Table of density of states near the Fermi level, density and lattice parameter a across crystals of space group P-6m2 that contain bismuth

This memo covers 7 crystals of space group P-6m2 that contain bismuth. Their density of states near the Fermi level, density and lattice parameter a come from LDA calculations run in GPAW and are given in the table that follows.

```
crystal     DOS within 0.2 eV of the Fermi level (states/eV per atom)  density (g/cm³)   a (Å)
Au2SnBi                                                          0.44           12.819  4.4109
Ag3Bi                                                            0.37           11.260  3.1491
BaHgBi                                                           0.88            9.017  4.9959
NbBiSe4                                                          0.82            7.372  3.5308
LuIn2Bi2As                                                       0.06            7.216  4.6721
Cu3BiAs2P                                                        0.69            5.900  4.3322
Zn3BiAs2P                                                        0.16            5.495  4.4411
```

The lattice parameter a spans a range from 3.1491 Å for Ag3Bi up to 4.9959 Å for BaHgBi. Knowing the lattice parameter a of a crystal in this set does not tell you much about its density. Compare Au2SnBi (lattice parameter a 4.4109 Å) with Zn3BiAs2P (lattice parameter a 4.4411 Å). The lattice parameter a is nearly the same, yet the density is 12.819 g/cm³ in one case and 5.495 g/cm³ in the other.

Keep in mind that these calculations say nothing about whether every crystal listed can actually be made. Some are known only on paper.